Below are the density, net spin moment per atom and volume per atom of 7 crystals of space group P4/mmm. We calculated them with PBE, using CP2K 2026.2.

| crystal | density (g/cm³) | net moment per atom (μB) | volume per atom (Å³) |
|---|---|---|---|
| Sr2CrAuO4 | 6.710 | 0.493 | 15.1 |
| MnPt | 14.071 | 0.000 | 14.8 |
| Al5NiW2 | 7.981 | 0.000 | 14.6 |
| Ba2RuSnO6 | 6.822 | 0.223 | 14.4 |
| Mn2ZnCdO4 | 6.180 | 1.240 | 11.8 |
| NbCrC2 | 6.800 | 0.555 | 10.3 |
| TiCrCN | 5.511 | 0.636 | 9.5 |

- Sr2CrAuO4 has the largest volume per atom in the table, at 15.1 Å³. TiCrCN has the smallest volume per atom, at 9.5 Å³.
- Here volume per atom and net spin moment per atom mostly move in opposite directions. A larger volume per atom usually comes with a smaller net spin moment per atom.
- Compare Sr2CrAuO4 and Al5NiW2. Sr2CrAuO4 has the larger volume per atom, 15.1 Å³ against 14.6 Å³. But its net spin moment per atom, 0.493 μB, is larger than the 0.000 μB of Al5NiW2.